Results for point defects in crystals that contain nitrogen: density of states near the Fermi level, change in volume per atom and distance to the site's neighbours

Runs in the unnamed code with r2SCAN gave the density of states near the Fermi level, change in volume per atom and distance to the site's neighbours of the 10 point defects in crystals that contain nitrogen listed in the table.

```
crystal    crystal structure                      defect  DOS within 0.4 eV of the Fermi level (states/eV per atom)  change in volume (%)  mean distance to neighbours (Å)
Zr2Hf2CN3                R3m   S-doped, cell of 32 atoms                                                      0.249                   3.0                            2.503
TiNb2N3                 Cmcm  Bi-doped, cell of 24 atoms                                                      0.330                   5.0                            2.403
MoN                 P6_3/mmc   S-doped, cell of 32 atoms                                                      0.428                   2.9                            2.312
HfN                rock salt                    12.5% Zr                                                      0.275                   0.5                            2.295
Zr3HfTiN5                R3m  Nb-doped, cell of 40 atoms                                                      0.338                  −0.4                            2.267
Zr4Hf3N7                C2/m   C-doped, cell of 28 atoms                                                      0.298                   0.6                            2.259
WN                   WC type                     12.5% B                                                      0.436                   1.0                            2.195
WMo3N4                    Cm   V-doped, cell of 32 atoms                                                      0.385                  −0.9                            2.141
Ti2N                  rutile                     12.5% V                                                      0.488                  −1.9                            2.015
BaN2                    C2/c   O-doped, cell of 24 atoms                                                      0.527                  −0.5                            1.410
```

A larger distance to the site's neighbours tended to go with a lower density of states near the Fermi level in this table. Against this tendency, the density of states near the Fermi level of S-doped MoN (0.428 states/eV per atom) was higher than that of C-doped Zr4Hf3N7 (0.298 states/eV per atom), even though S-doped MoN had the larger distance to the site's neighbours (2.312 Å against 2.259 Å).

The comparison of Bi-doped TiNb2N3 with HfN with 12.5% Zr likewise gave an exception. With 2.403 Å, Bi-doped TiNb2N3 had the larger distance to the site's neighbours (2.295 Å for HfN with 12.5% Zr), but its density of states near the Fermi level (0.330 states/eV per atom) was higher than that of HfN with 12.5% Zr (0.275 states/eV per atom). Although the distance to the site's neighbours was almost equal for S-doped MoN and HfN with 12.5% Zr (2.312 Å, 2.295 Å), the density of states near the Fermi level was 0.428 states/eV per atom for S-doped MoN and 0.275 states/eV per atom for HfN with 12.5% Zr.